Properties of sheets that contain platinum: mean nearest-neighbour distance and band gap

For 11 sheets that contain platinum, the mean nearest-neighbour distance and band gap were calculated with LDA, using VASP 6.6.1, and are collected in the table.

| crystal | form | mean nearest-neighbour distance (Å) | band gap (eV) |
|---|---|---|---|
| PtSeS | 3 layers | 2.4268 | 0.00 |
| ZrPtSeS3 | single layer | 2.4214 | 0.83 |
| HfPtSe10 | single layer | 2.5246 | 0.00 |
| Pt2Sn2Se7S | single layer | 2.4894 | 0.70 |
| ZrPtTeSe3 | single layer | 2.5587 | 0.00 |
| Pt2TeS | single layer | 2.4422 | 0.00 |
| PtS2 | 2 layers | 2.3696 | 0.65 |
| PtTeSe | single layer | 2.5671 | 0.96 |
| Pt2Sn2Se5S3 | single layer | 2.4583 | 0.67 |
| TiPtSeS3 | single layer | 2.3556 | 0.72 |
| ZrPtTe2Se2 | single layer | 2.5841 | 0.00 |

No consistent tendency links the mean nearest-neighbour distance to the band gap among the listed crystals.